Below are the electron affinity, energy above the bulk, minimum direct gap and mean nearest-neighbour distance of 6 sheets that contain sulfur. All values were calculated with vdW-DF-cx using SIESTA 5.4.2.

| crystal | form | electron affinity (eV) | energy above the bulk (J/m²) | minimum direct gap (eV) | mean nearest-neighbour distance (Å) |
|---|---|---|---|---|---|
| HfSnS4 | single layer | 6.33 | 0.38 | 0.9 | 2.562 |
| HfS2 | 2 layers | 5.31 | 0.36 | 1.9 | 2.542 |
| PtSnS4 | single layer | 4.98 | 0.39 | 1.7 | 2.443 |
| Sc2Ge2S5 | single layer | 4.92 | 0.36 | 1.1 | 2.599 |
| WMoS4 | single layer | 4.04 | 0.46 | 1.8 | 2.412 |
| Ge2SeS | 2 layers | 3.66 | 0.55 | 1.1 | 2.510 |

The mean nearest-neighbour distance is largest for Sc2Ge2S5 and smallest for WMoS4, with values of 2.599 Å and 2.412 Å. On the whole, the mean nearest-neighbour distance goes down as the energy above the bulk goes up, although some crystals may not fit the trend. A case that breaks the pattern is HfSnS4 next to HfS2. Its energy above the bulk is higher, 0.38 J/m² compared with 0.36 J/m², and still its mean nearest-neighbour distance is larger, 2.562 Å compared with 2.542 Å.